Calculations with PET-OMat-S in UPET provided the change in volume per atom and substitution energy of the 9 iron-doped crystals in the table.

| crystal | crystal structure | defect | change in volume (%) | substitution energy (eV) |
|---|---|---|---|---|
| TiAl4Cu | Cmmm | Fe-doped, cell of 24 atoms | -1.25 | -0.799 |
| Ta | bcc | Fe-doped, cell of 32 atoms | -1.26 | 0.012 |
| Co9S8 | Fm-3m | Fe-doped, cell of 34 atoms | 0.01 | 0.048 |
| MnB2 | P6/mmm | Fe-doped, cell of 24 atoms | -0.95 | 0.689 |
| ZnCu2SiTe4 | I-42m | Fe-doped, cell of 32 atoms | -0.19 | 0.694 |
| AuSn | NiAs type | Fe-doped, cell of 32 atoms | -1.58 | 1.127 |
| TiH2 | fluorite | Fe-doped, cell of 24 atoms | -3.80 | 1.751 |
| Al4CuIr | R-3m | Fe-doped, cell of 24 atoms | -1.17 | 1.911 |
| TiVCN | R3m | Fe-doped, cell of 28 atoms | -0.58 | 3.585 |

The change in volume per atom ranges from -3.80 % for Fe-doped TiH2 to 0.01 % for Fe-doped Co9S8. The change in volume per atom and the substitution energy show no systematic relation here. The mean change in volume per atom is -1.88 % over the 3 entries that contain titanium and -0.86 % over all other entries. Energies are reported for neutral defects, with atoms added or removed relative to the pure elements.